**A table of volume per atom and formation energy for crystals that contain indium**

We start with 8 crystals that contain indium. Their volume per atom and formation energy were calculated with PBE in SIESTA, and the table shows the results.

```
crystal	volume per atom (Å³)	formation energy (eV/atom)
RbInPbP2 (P-4m2)	37.8	-0.108
InAgTeS (C2)	30.3	-0.329
ZnIn2Se4 (Aem2)	28.6	-0.606
InCuSe2 (I-42d)	25.9	-0.412
In3Cu5O4 (C2/m)	17.6	-0.420
ZnIn2SnO4 (P-3m1)	16.8	-1.026
In2CdO4 (spinel)	14.7	-1.469
AlInO3 (cubic perovskite)	10.4	-1.881
```

The volume per atom follows the formation energy fairly well here. In most pairs of crystals, the one with the higher formation energy also has the larger volume per atom. Not every pair follows this pattern. Compare InCuSe2 and ZnIn2Se4: InCuSe2 has the higher formation energy, −0.412 eV/atom to −0.606 eV/atom, and still its volume per atom, 25.9 Å³, is smaller than the 28.6 Å³ of ZnIn2Se4. Taking the mean volume per atom of the 4 crystals that contain oxygen gives 14.9 Å³, and the same mean for all the others gives 30.6 Å³. Of all the crystals in the table, RbInPbP2 has the largest volume per atom, at 37.8 Å³, and AlInO3 the smallest volume per atom, at 10.4 Å³.